For 17 crystals that contain magnesium, this entry gives minimum direct gaps as obtained from WC calculations in GPAW 26.7.0. The crystal structures had been relaxed with PBE before these calculations. Mean atomic masses in the table come directly from the formulas, not from the calculations.

| crystal | structure | mean atomic mass (u) | minimum direct gap (eV) |
|---|---|---|---|
| MgF2 | rutile | 20.77 | 6.775 |
| CaMgF4 | P4/mmm | 23.40 | 6.184 |
| MgH4Cl2O2 | C2/m | 14.58 | 5.523 |
| MgSiO3 | R3c | 20.08 | 5.125 |
| MgHfO3 | C2/m | 50.16 | 3.810 |
| MgTiO3 | R-3 | 24.03 | 3.550 |
| MgZrO3 | Cm | 32.71 | 3.004 |
| CaMgH4 | P2_1/m | 11.40 | 2.997 |
| MgSnO3 | cubic perovskite | 38.20 | 1.931 |
| MgZnO2 | Pmn2_1 | 30.42 | 1.706 |
| MgZnO2 | P3m1 | 30.42 | 1.629 |
| MgCr2O4 | Cmcm | 27.47 | 1.478 |
| MgZn3O4 | Amm2 | 35.56 | 1.145 |
| MgCd2Se2S | Imm2 | 73.19 | 1.028 |
| MgZn5O6 | Cm | 37.27 | 0.962 |
| MgZn2CdO4 | Pm | 41.43 | 0.668 |
| MgZn2HgSe4 | Pmm2 | 83.94 | 0.567 |

- Between MgZn2HgSe4, at 0.567 eV, and MgF2, at 6.775 eV, lie all other minimum direct gaps of the table.
- A higher mean atomic mass goes, on the whole, with a smaller minimum direct gap.
- Against the trend, MgHfO3 combines a higher mean atomic mass than MgCr2O4 (50.16 u versus 27.47 u) with a larger minimum direct gap (3.810 eV versus 1.478 eV).
- A further exception is CaMgF4: its mean atomic mass of 23.40 u is higher than the 11.40 u of CaMgH4, yet its minimum direct gap of 6.184 eV is larger than that of CaMgH4 (2.997 eV).